Calculated values of formation energy, Young's modulus and bulk modulus across crystals of space group I-4m2

Below we give the formation energy, Young's modulus and bulk modulus for 9 crystals of space group I-4m2, as calculated with PBE in GPAW.

| crystal | formation energy (eV/atom) | Young's modulus (GPa) | bulk modulus (GPa) |
|---|---|---|---|
| AlIn2As3 | −0.3133 | 75.3 | 55 |
| Al3Sb2As | −0.2482 | 79.9 | 55 |
| GeSnO4 | −1.5207 | 165.2 | 154 |
| BaCuRuAs2 | −0.4920 | 62.7 | 66 |
| ZnCd2Te3 | −0.4549 | 42.2 | 38 |
| Al3Sb2P | −0.2646 | 83.8 | 58 |
| LuScP2O8 | −2.8687 | 181.8 | 143 |
| CeCuAgGe2 | −0.4156 | 117.8 | 88 |
| Al2GaSb2As | −0.2484 | 80.2 | 54 |

A higher Young's modulus mostly goes with a higher bulk modulus in this set. One exception is Al2GaSb2As: its Young's modulus is higher than that of BaCuRuAs2 (80.2 GPa against 62.7 GPa), yet its bulk modulus is lower (54 GPa against 66 GPa). With 181.8 GPa, LuScP2O8 reaches the highest Young's modulus of the set. ZnCd2Te3 marks the other end with 42.2 GPa. These results say nothing about whether all the crystals can be made, and several of them are so far only hypothetical.